Calculated band gap and formation energy (method r2SCAN, code GPAW) are tabulated for 9 crystals that contain scandium. Unlike the other columns, the mean atomic mass does not come from the calculations but from the formula.

| crystal | structure | band gap (eV) | formation energy (eV/atom) | mean atomic mass (u) |
|---|---|---|---|---|
| ScGaGe | P6_3/mmc | 0.00 | -0.426 | 62.4 |
| YScN2 | C2 | 0.49 | -2.026 | 40.5 |
| YSc4AlIn2N8 | C2/m | 1.58 | -1.385 | 39.8 |
| Sc4CuAu3 | Im-3m | 0.00 | -0.744 | 104.3 |
| LaScAl4 | F-43m | 0.00 | -0.478 | 48.6 |
| YSc2In2N5 | C2/m | 1.83 | -1.211 | 47.8 |
| Sc3Al3In2N8 | Cm | 2.28 | -1.187 | 34.8 |
| Y2Sc4AlIn3N10 | C2 | 1.65 | -1.312 | 43.5 |
| LuSc3Os8 | P3m1 | 0.00 | -0.436 | 152.6 |

Crystals with a higher formation energy tend to have a higher mean atomic mass as well. Compare Sc3Al3In2N8 and YScN2: formation energy -1.187 eV/atom and -2.026 eV/atom, mean atomic mass 34.8 u and 40.5 u. Despite the higher formation energy, Sc3Al3In2N8 has the lower mean atomic mass.